Calculations with PBEsol in Quantum ESPRESSO 7.5 give the maximum shift of a host atom and defect formation energy of the 16 silicon vacancies in crystals that contain silicon shown in the table.

```
crystal     crystal structure                                                                 defect  max. shift of a host atom (Å)  defect formation energy (eV)
Si7Ge3                    R3m                             Si vacancy (site 4 of 7), cell of 39 atoms                           1.53                          2.98
TiSi                     Cmmm  Si vacancy, +0.8% biaxial strain in the (010) plane, cell of 31 atoms                           0.06                          2.25
Si2GeN4                    Pm                             Si vacancy (site 4 of 4), cell of 27 atoms                           0.20                         11.76
Si11Ge3                   R3m                            Si vacancy (site 9 of 11), cell of 41 atoms                           1.90                          2.60
Ti2SiC                   Pmm2  Si vacancy, +0.8% biaxial strain in the (001) plane, cell of 31 atoms                           0.15                          2.10
LaRu2Si2               I4/mmm                                           Si vacancy, cell of 24 atoms                           0.09                          4.80
Si5Ge                    C2/m                             Si vacancy (site 3 of 5), cell of 23 atoms                           0.82                          2.89
Ba3SrSi8                  R32                             Si vacancy (site 1 of 2), cell of 23 atoms                           0.46                          1.10
Si5GeN8                   I-4                             Si vacancy (site 2 of 2), cell of 27 atoms                           0.23                         10.51
V3Si                    Pm-3n                                           Si vacancy, cell of 31 atoms                           0.03                          5.28
Si7Ge                      Cm                             Si vacancy (site 3 of 7), cell of 31 atoms                           2.01                          3.08
Ti5V3Si8                 Cmmm              Si vacancy (next to 4 Si, 6 Ti and 2 V), cell of 31 atoms                           0.10                          2.22
Si2Ge3SnN8               Imm2                                           Si vacancy, cell of 27 atoms                           0.75                          8.76
ZrHf2TiSi4                 Pm                             Si vacancy (site 1 of 4), cell of 31 atoms                           0.12                          2.98
Ru4SiGe3                   R3                                           Si vacancy, cell of 31 atoms                           0.12                          3.23
Si                        R-3                             Si vacancy (site 1 of 2), cell of 31 atoms                           1.14                          2.51
```

- Among these crystals the maximum shift of a host atom is largest for the Si vacancy in Si7Ge (2.01 Å) and smallest for the Si vacancy in V3Si (0.03 Å).
- The table shows no clear relation between maximum shift of a host atom and defect formation energy.
- The mean maximum shift of a host atom is 0.94 Å for the 8 crystals that contain germanium and 0.27 Å for the remainder.

The energies refer to neutral defects and to the exchange of atoms with the pure elements.